The table lists the mean nearest-neighbour distance, band gap and density of states near the Fermi level of 9 crystals of space group R3m. All values were calculated with r2SCAN+D3(BJ) in VASP.

| crystal | mean nearest-neighbour distance (Å) | band gap (eV) | DOS within 0.2 eV of the Fermi level (states/eV per atom) |
|---|---|---|---|
| TiTe2 | 2.78 | 0.0 | 0.5 |
| BSbAsP | 2.13 | 0.0 | 0.2 |
| GaAgTeSe | 2.55 | 0.0 | 0.7 |
| ReSeS | 2.43 | 0.0 | 0.9 |
| GaBSb2 | 2.38 | 0.0 | 0.0 |
| AlBSb2 | 2.39 | 0.0 | 0.0 |
| Ga3SbTe6 | 2.82 | 0.0 | 0.3 |
| GaBiSb2Te6 | 2.98 | 0.0 | 0.1 |
| In2Se3 | 2.57 | 0.0 | 0.6 |

In this table, the density of states near the Fermi level says little about the mean nearest-neighbour distance. The mean nearest-neighbour distance is largest for GaBiSb2Te6 and smallest for BSbAsP. The values are 2.98 Å and 2.13 Å.